Density and longitudinal speed of sound in crystals of space group P3m1

Using LAMMPS 22 Jul 2025 and rigid-ion Morse, I worked out the density and longitudinal speed of sound of 12 crystals of space group P3m1. The results are gathered in the table. Whether each of these crystals can be made is not something these calculations reveal, and some of them are known only on paper.

```
crystal,density (g/cm³),longitudinal speed of sound (km/s)
Zn4SiGeO8,5.426,5.5
ZnCoO2,5.502,5.7
MnZn5O6,5.524,5.7
MgZn5O6,5.289,6.1
MgCo2O3,4.383,6.1
Mg3ZnSiGeO8,3.953,6.1
MgZn2O3,4.761,6.3
MgCoO2,3.979,6.3
Mg4Zn3NiO8,4.197,6.5
Mg5CoO6,3.175,7.0
Mg3ZnO4,3.513,7.0
Mg4TiSiO8,3.158,7.1
```

MnZn5O6 has the highest density here (5.524 g/cm³), while Mg4TiSiO8 sits at the other end with 3.158 g/cm³. I see a general tendency for the density to be lower when the longitudinal speed of sound is higher. It is a tendency, not a law. The rule does not hold for MgZn2O3 compared with Mg3ZnSiGeO8. Its longitudinal speed of sound is higher (6.3 km/s versus 6.1 km/s), but its density is higher (4.761 g/cm³ versus 3.953 g/cm³). The 9 crystals that contain magnesium average 4.045 g/cm³ in density. The remaining ones average 5.484 g/cm³.